**Calculated band gap, bulk modulus and lattice parameter b for crystals of space group P2/m that contain oxygen**

The table below lists band gap, bulk modulus and lattice parameter b for 16 crystals of space group P2/m that contain oxygen, all calculated with PBE in the unnamed code.

| crystal | band gap (eV) | bulk modulus (GPa) | b (Å) |
|---|---|---|---|
| TaW3O8 | 0.000 | 278 | 2.7443 |
| HfSi3O8 | 1.771 | 252 | 2.8309 |
| ZrW3O8 | 0.000 | 251 | 2.8072 |
| ZrSi3O8 | 1.331 | 247 | 2.8311 |
| HfW3O8 | 0.000 | 247 | 2.8640 |
| Si3SnO8 | 2.756 | 243 | 2.8304 |
| SiGe3O8 | 1.873 | 218 | 2.8518 |
| Hf3GeO8 | 2.431 | 205 | 3.1769 |
| SiGeSn2O8 | 1.171 | 204 | 3.0305 |
| GeSn3O8 | 0.644 | 180 | 3.1681 |
| KLaZrTiO6 | 2.119 | 161 | 4.0656 |
| NaLaZrTiO6 | 2.005 | 156 | 4.0810 |
| Mg3CuO4 | 0.000 | 154 | 3.0198 |
| Mg3ZnO4 | 2.716 | 153 | 3.0237 |
| Mg3CdO4 | 1.833 | 140 | 3.1080 |
| Pb4TeSeO2 | 0.000 | 58 | 4.1010 |

The bulk modulus is highest for TaW3O8, at 278 GPa, and lowest for Pb4TeSeO2, at 58 GPa. Sorting by lattice parameter b mostly sorts by bulk modulus in reverse: crystals with a larger lattice parameter b generally show a lower bulk modulus. Hf3GeO8 goes against this: its lattice parameter b is larger than that of Mg3CuO4 (3.1769 Å against 3.0198 Å), yet its bulk modulus is higher (205 GPa against 154 GPa). Another exception is GeSn3O8 compared with Mg3ZnO4. GeSn3O8 has the larger lattice parameter b (3.1681 Å against 3.0237 Å), yet its bulk modulus of 180 GPa is higher than the 153 GPa of Mg3ZnO4. Crystals that contain tungsten (3 of them) average 259 GPa in bulk modulus, compared with 182 GPa for the remainder. The lattice parameter b hardly differs between NaLaZrTiO6 (4.0810 Å) and Pb4TeSeO2 (4.1010 Å), while the bulk modulus clearly does (156 GPa and 58 GPa).